**Ionisation energy, mean nearest-neighbour distance, electron affinity and minimum direct gap of films with (001) faces**

Here we have 13 films with (001) faces, and for each one the table lists the ionisation energy, mean nearest-neighbour distance, electron affinity and minimum direct gap, which we calculated with PBE in Quantum ESPRESSO 7.5.

| crystal | crystal structure | film | ionisation energy (eV) | mean nearest-neighbour distance (Å) | electron affinity (eV) | minimum direct gap (eV) |
|---|---|---|---|---|---|---|
| WSBr(001) | F-43m | 10.1 Å | 4.568 | 2.4855 | 3.9 | 0.68 |
| PbS(001) | rock salt | 9.0 Å | 4.509 | 2.9023 | 3.5 | 1.00 |
| GeSnO4(001) | P2_1/c | 5.1 Å | 7.368 | 1.8644 | 6.3 | 1.06 |
| Sc4InN5(001) | I4/m | 6.8 Å | 3.943 | 2.2087 | 2.7 | 1.23 |
| Mg2ZnO3(001) | Immm | 13.6 Å | 4.406 | 2.0775 | 3.0 | 1.45 |
| KSClO3(001) | – | 7 Å, S at the surface | 6.051 | 1.7935 | 3.9 | 2.18 |
| LaAsO3(001) | P2_1/m | 12.1 Å | 5.027 | 1.9484 | 2.4 | 2.87 |
| Ba2HfO4(001) | I4/mmm | 13.6 Å | 3.688 | 2.2797 | 0.9 | 2.92 |
| Y2HfO5(001) | Cmcm | 16.3 Å | 4.357 | 2.1052 | 1.3 | 3.23 |
| CaMoO4(001) | I4_1/a | 8.7 Å | 7.503 | 1.8872 | 4.2 | 3.33 |
| HfO2(001) | Pbca | 10.2 Å | 7.230 | 2.0436 | 3.5 | 3.72 |
| SiO2(001) | P4_12_12 | 10.7 Å | 8.105 | 1.6004 | 4.4 | 3.73 |
| LuScO3(001) | C2/m | 11.7 Å | 6.071 | 2.0991 | 2.1 | 3.96 |

Among these crystals, PbS(001) has the largest mean nearest-neighbour distance, 2.9023 Å, while SiO2(001) has the smallest, 1.6004 Å. There's a tendency here in the other direction. Where the mean nearest-neighbour distance is larger, the ionisation energy is usually lower. If you compare WSBr(001) with Y2HfO5(001), it goes against the trend. WSBr(001) has the larger mean nearest-neighbour distance (2.4855 Å against 2.1052 Å), and still its ionisation energy (4.568 eV) is higher than that of Y2HfO5(001) (4.357 eV). Compare Mg2ZnO3(001) and HfO2(001). Their mean nearest-neighbour distance is nearly the same, 2.0775 Å and 2.0436 Å, but their ionisation energy differs clearly, 4.406 eV against 7.230 eV.